This entry collects gap between filled and empty levels and defect formation energy for 8 point defects in crystals that contain palladium. None of the values is measured: I calculated all of them in CP2K with PBE.

| crystal | crystal structure | defect | gap between filled and empty levels (eV) | defect formation energy (eV) |
|---|---|---|---|---|
| HfPdSi | Pnma | Pd vacancy, cell of 23 atoms | 0.000 | 2.7 |
| Pd3Sn | Cu3Au type | Sn interstitial, cell of 33 atoms | 0.000 | 6.8 |
| LaPd3Se4 | Pm-3n | Pd vacancy, cell of 31 atoms | 0.000 | 0.5 |
| Pd2TeSe3 | P2_1 | Pd-on-Te antisite, cell of 24 atoms | 0.213 | 1.5 |
| LiPdClO6 | P312 | Pd interstitial, cell of 28 atoms | 0.229 | −2.0 |
| Cs2HgPdI6 | I4/mmm | Hg-on-Pd antisite, cell of 40 atoms | 0.286 | 0.1 |
| PdSeO3 | – | Se vacancy, sheet, cell of 19 atoms | 0.403 | 2.7 |
| PdPtS4 | – | Pt vacancy, sheet, cell of 35 atoms | 0.535 | 4.6 |

I find the highest defect formation energy for the Sn interstitial in Pd3Sn and the lowest for the Pd interstitial in LiPdClO6, at 6.8 eV and −2.0 eV respectively. Sorting the crystals by gap between filled and empty levels brings no clear order into their defect formation energy.